### Density, lattice parameter a and maximum zone-centre phonon frequency without LO shift across a set of crystals with the cubic perovskite structure that contain oxygen

The table summarizes vdW-DF-cx results from SIESTA 5.4.2 for the density, lattice parameter a and maximum zone-centre phonon frequency without LO shift of 7 crystals with the cubic perovskite structure that contain oxygen.

| crystal | density (g/cm³) | a (Å) | max. phonon at Γ, no LO shift (cm⁻¹) |
|---|---|---|---|
| BaTiO3 | 6.1 | 3.985 | 471 |
| PbTiO3 | 8.2 | 3.939 | 494 |
| SrTiO3 | 5.1 | 3.909 | 541 |
| TiGeO3 | 4.9 | 3.858 | 578 |
| SrHfO3 | 7.5 | 4.110 | 599 |
| SrNbO3 | 5.8 | 4.030 | 627 |
| LaAuO3 | 9.0 | 4.136 | 694 |

At one end of the range sits LaAuO3, with a density of 9.0 g/cm³. At the other end is TiGeO3, with 4.9 g/cm³. There is a general trend for the lattice parameter a to be larger where the density is higher. Not every crystal follows this pattern. Compare PbTiO3 and SrNbO3, whose density values are 8.2 g/cm³ and 5.8 g/cm³, respectively. Although the density of PbTiO3 is higher, its lattice parameter a (3.939 Å) is smaller than that of SrNbO3 (4.030 Å). The mean density is 6.1 g/cm³ among the 4 crystals that contain titanium and 7.4 g/cm³ among the rest.